Calculated mean nearest-neighbour distance, density and formation energy of crystals that contain platinum

Using VASP 6.6.1 with PBEsol, I obtained the mean nearest-neighbour distance, density and formation energy of 10 crystals that contain platinum, listed in the table below. Note on the mean atomic mass: it follows from the formula and does not depend on the calculations.

| crystal | structure | mean atomic mass (u) | mean nearest-neighbour distance (Å) | density (g/cm³) | formation energy (eV/atom) |
|---|---|---|---|---|---|
| Al4NiPtRu2 | P4/mmm | 70.5 | 2.5566 | 8.95 | -0.7992 |
| Fe9PtSn2 | Cmmm | 77.9 | 2.5875 | 10.08 | 0.0311 |
| NiPd3Pt4Si8 | Pm | 86.4 | 2.3983 | 9.97 | -0.6830 |
| AlCoPtRu2 | I4mm | 96.6 | 2.5751 | 12.20 | -0.1108 |
| Ti2Pt | Immm | 96.9 | 2.7158 | 9.97 | -0.3118 |
| Zn7Pt3 | Im-3m | 104.3 | 2.5472 | 10.38 | -0.2221 |
| Cu2PtRh | P3m1 | 106.3 | 2.5892 | 13.47 | 0.0357 |
| Ni2Pt4Ge3 | Amm2 | 124.0 | 2.4463 | 14.41 | -0.3378 |
| YNbPt2 | Amm2 | 143.0 | 2.7557 | 12.63 | -0.7510 |
| LiPdPt6 | P4/mmm | 160.5 | 2.7008 | 18.49 | -0.2069 |

LiPdPt6 has the highest density in the table, at 18.49 g/cm³, while the lowest density, 8.95 g/cm³, belongs to Al4NiPtRu2. In general, the density is higher where the mean atomic mass is higher, though not in every case. For Ti2Pt and Fe9PtSn2, the trend is reversed: Ti2Pt has the higher mean atomic mass of the two (96.9 u and 77.9 u), but the density of Ti2Pt (9.97 g/cm³) is lower than that of Fe9PtSn2 (10.08 g/cm³).

I should add that these results say nothing about whether each crystal can actually be made. Some have not been made and exist only on paper.